This table brings together 16 crystals that contain carbon and their maximum zone-centre phonon frequency without LO shift and Debye temperature. The numbers come from PET-OMat-S calculations run in UPET 0.3.1.

```
crystal,structure,"max. phonon at Γ, no LO shift (cm⁻¹)",elastic Debye temperature (K)
SiC,rock salt,416.74,1260.2
SiC,R-3m,952.34,1166.8
NbMo2CN2,P3m1,694.95,711.9
MoCS,Cmc2_1,731.93,654.7
TaMo2CN2,P3m1,695.56,629.4
ZrNb2CN2,Imm2,624.56,626.0
Hf2TiCN2,Imm2,628.36,558.5
HfTiCN,P3m1,630.71,547.9
Ta4NbC5,R-3m,638.26,543.2
TaW2CN2,P3m1,700.74,535.6
Ta5NbC3N3,Imm2,756.79,519.1
Si3Sn2C3,Cm,913.73,505.6
NbWSiC,Pmm2,572.60,435.2
TiWSiC,Pmm2,599.09,417.2
ZrC,zinc blende,511.40,371.2
Ge3C,P-6m2,726.71,352.4
```

The maximum zone-centre phonon frequency without LO shift does not follow the Debye temperature in any obvious way across this set of crystals.